# Films that contain indium compared by surface energy, band gap and mean nearest-neighbour distance

Here 16 films that contain indium are set side by side by their surface energy, band gap and mean nearest-neighbour distance. Every value was computed with PBE using VASP 6.6.1.

| crystal | crystal structure | film | surface energy (J/m²) | band gap (eV) | mean nearest-neighbour distance (Å) |
|---|---|---|---|---|---|
| AlInS3(10-10) | R-3 | 5.5 Å | 0.18 | 1.7 | 2.2731 |
| Al2Ga2InAs5(11-20) | R3m | 4.1 Å | 0.45 | 1.7 | 2.4477 |
| GaInAs2(11-20) | R3m | 4.2 Å | 0.36 | 1.5 | 2.4888 |
| In2Se3(110) | Imm2 | 7.7 Å | 0.28 | 1.5 | 2.5524 |
| GaInAsP(11-20) | P3m1 | 8.3 Å | 0.47 | 1.4 | 2.4369 |
| AlGaInSb3(11-20) | P3m1 | 9.0 Å | 0.41 | 0.7 | 2.7130 |
| Al3Ga2InSb6(100) | C2 | 13.3 Å | 0.51 | 0.7 | 2.6979 |
| AlGa2In3N6(10-10) | P31m | 15.2 Å | 1.10 | 0.7 | 1.9747 |
| InCuSeS(010) | Cc | 8.1 Å | 0.34 | 0.6 | 2.3606 |
| Ga2In2AsP3(11-20) | R3m | 6.1 Å | 0.57 | 0.6 | 2.4381 |
| InAs(10-10) | wurtzite | 11.3 Å | 0.38 | 0.5 | 2.6460 |
| InB2Sb3(100) | Imm2 | 7.9 Å | 0.49 | 0.3 | 2.3730 |
| Sc5InN6(100) | C2/m | 14.4 Å | 2.59 | 0.2 | 2.1810 |
| Al3InCu2(110) | Fmm2 | 6.6 Å | 0.84 | 0.0 | 2.5676 |
| InAuPdPt(110) | Pmm2 | 7.1 Å | 0.85 | 0.0 | 2.7951 |
| AlInCu(110) | half-Heusler | 10.8 Å | 0.82 | 0.0 | 2.6222 |

As a rule, crystals with a higher surface energy here have a smaller band gap, though the pattern is not without exceptions. Not every crystal follows suit. Although AlGa2In3N6(10-10) exceeds InB2Sb3(100) in surface energy, with 1.10 J/m² against 0.49 J/m², its band gap of 0.7 eV is larger than that of InB2Sb3(100), which is 0.3 eV. The highest surface energy in the table belongs to Sc5InN6(100), at 2.59 J/m², while AlInS3(10-10) sits at the other end with 0.18 J/m².